## Point defects in crystals that contain aluminium: defect formation energy and gap between filled and empty levels

The table lists the defect formation energy and gap between filled and empty levels of 12 point defects in crystals that contain aluminium, as calculated with PBE+D3(BJ) in Quantum ESPRESSO.

```
crystal      crystal structure                                                                               defect  defect formation energy (eV)  gap between filled and empty levels (eV)
Al4SeS3                   P3m1                                            S vacancy (site 2 of 3), cell of 31 atoms                          3.84                                     0.874
AlB5P3N3                    Cm                                      N-on-P antisite (site 2 of 3), cell of 36 atoms                         -0.81                                     0.947
AlCl3                     C2/m  Cl vacancy (site 2 of 2), +2.4% biaxial strain in the (001) plane, cell of 31 atoms                          4.21                                     0.987
Al4TeSe2S                 P3m1                                                          S vacancy, cell of 31 atoms                          4.11                                     0.336
AlPS4                     P222                                            P vacancy (site 2 of 2), cell of 23 atoms                          4.23                                     0.022
AlBPN                    P-6m2                                                          P vacancy, cell of 47 atoms                          5.75                                     0.000
AlB3P2N2                    Cm                                            P vacancy (3-fold site), cell of 31 atoms                          2.09                                     0.000
Al4Te2SeS                 P3m1                                           Al vacancy (site 1 of 4), cell of 31 atoms                          1.45                                     0.000
AlHO2                   Cmc2_1                 H vacancy, +0.8% biaxial strain in the (010) plane, cell of 31 atoms                          3.10                                     0.163
Al2SeS                     R3m                                                   S-on-Se antisite, cell of 28 atoms                         -0.61                                     1.288
Al2TeSe                    R3m                                                  Te-on-Se antisite, cell of 28 atoms                          0.61                                     0.785
Al2GaB3P3N3              P-62m                                     Al-on-B antisite (site 2 of 2), cell of 36 atoms                         -0.44                                     0.000
```

The 5 crystals that contain phosphorus have a mean gap between filled and empty levels of 0.194 eV, the others one of 0.633 eV. Within this set of crystals, the defect formation energy shows no evident dependence on the gap between filled and empty levels. The energies listed are for neutral defects, the atoms being exchanged with the pure elements.